## Table of minimum direct gaps for crystals of space group P-42_1m that contain oxygen

This table contains 10 crystals of space group P-42_1m that contain oxygen. Their minimum direct gaps were not taken from experiment but calculated with PBE in GPAW 26.7.0. The mean atomic mass listed in the table follows from the formula of each crystal rather than from the computed results.

```
crystal	minimum direct gap (eV)	mean atomic mass (u)
TiGeO4	1.5	30.75
TiSiO4	1.6	23.32
SnSiO4	1.8	35.13
ZrGeO4	2.3	37.98
ZrTiO4	2.4	33.85
HfTiO4	2.4	48.39
HfSnO4	2.4	60.20
MgNb2O6	2.6	34.01
ZrSiO4	2.7	30.55
Y2Si3N4O3	3.5	30.51
```

At the upper end of the range of minimum direct gap lies Y2Si3N4O3 with 3.5 eV. At the lower end lies TiGeO4 with 1.5 eV. From these values, no systematic dependence of the minimum direct gap on the mean atomic mass can be identified.

Although the mean atomic mass is almost equal for TiGeO4 and Y2Si3N4O3, at 30.75 u and 30.51 u, the minimum direct gap differs markedly: 1.5 eV for TiGeO4 against 3.5 eV for Y2Si3N4O3. The 4 crystals that contain titanium have a mean minimum direct gap of 2.0 eV, the remaining ones a mean of 2.5 eV.